**Calculated mean nearest-neighbour distance and formation energy for crystals that contain nickel**

The table below lists the mean nearest-neighbour distance and formation energy of 9 crystals that contain nickel, all calculated with PET-OMat-S in UPET.

| crystal | mean nearest-neighbour distance (Å) | formation energy (eV/atom) |
|---|---|---|
| FeNi (C2) | 2.48 | −0.0137 |
| In2Ni3PBr (R3m) | 2.35 | −0.2366 |
| NiAuSi2 (Pmn2_1) | 2.34 | −0.0900 |
| FeNiP4 (P2/m) | 2.23 | −0.4600 |
| MnNi (CsCl type) | 2.52 | −0.0677 |
| Al2NiCu (P4mm) | 2.48 | −0.3253 |
| CaNi2 (cubic Laves) | 2.68 | −0.1868 |
| TiVNiGe (Pmn2_1) | 2.52 | −0.3187 |
| Fe4CoNi3 (P4mm) | 2.47 | 0.0033 |

The highest formation energy in the table belongs to Fe4CoNi3, at 0.0033 eV/atom, while FeNiP4 has the lowest, at −0.4600 eV/atom. Within this table, the mean nearest-neighbour distance and the formation energy show no clear relation to each other. Although the mean nearest-neighbour distance is almost identical for Al2NiCu (2.48 Å) and Fe4CoNi3 (2.47 Å), the formation energy is −0.3253 eV/atom for the former and 0.0033 eV/atom for the latter.